**Crystals of two elements, calculated density and volume per atom**

The following density and volume per atom of 15 crystals of two elements come from calculations I ran in the unnamed code with PBE+D4. I did not calculate the mean atomic mass. It follows from the chemical formula.

| crystal | density (g/cm³) | volume per atom (Å³) | mean atomic mass (u) |
|---|---|---|---|
| HfN (rock salt) | 13.8 | 11.6 | 96 |
| HfO2 (fluorite) | 10.7 | 10.9 | 70 |
| InPd (CsCl type) | 10.5 | 17.4 | 111 |
| WSi2 (P6_222) | 10.0 | 13.2 | 80 |
| WSe2 (P6_3/mmc) | 9.3 | 20.3 | 114 |
| MoTe2 (P6_3/mmc) | 8.0 | 24.3 | 117 |
| CdF2 (fluorite) | 6.2 | 13.4 | 50 |
| YSb (rock salt) | 6.1 | 28.9 | 105 |
| As2Se (I4_1/amd) | 6.0 | 21.1 | 76 |
| InP (rock salt) | 5.9 | 20.4 | 73 |
| GaAs (zinc blende) | 5.3 | 22.7 | 72 |
| TiSi2 (Fddd) | 4.2 | 13.7 | 35 |
| BN (zinc blende) | 3.5 | 5.9 | 12 |
| Li2Se (antifluorite) | 2.9 | 17.4 | 31 |
| NaB (rock salt) | 1.5 | 18.9 | 17 |

At the top end of density is HfN with 13.8 g/cm³. At the bottom end is NaB with 1.5 g/cm³. On the whole, the density rises with the mean atomic mass, though not for every pair. The tendency does not hold for YSb and HfO2. Although YSb has the higher mean atomic mass, 105 u compared with 70 u, its density of 6.1 g/cm³ is lower than the 10.7 g/cm³ of HfO2. Despite its heavier atoms, YSb is less dense than HfO2, because its atoms take up more room (28.9 Å³ against 10.9 Å³ per atom). With density equal to mean atomic mass over volume per atom, the volume difference decides the comparison. Another case I noted: the mean atomic mass of MoTe2 is higher than that of HfN (117 u and 96 u), while its density, at 8.0 g/cm³, is lower than the 13.8 g/cm³ I obtained for HfN. MoTe2 is less dense than HfN even though its atoms are heavier. The reason is that they take up more room, with a volume per atom of 24.3 Å³ against 11.6 Å³, and density is the mean atomic mass divided by the volume per atom.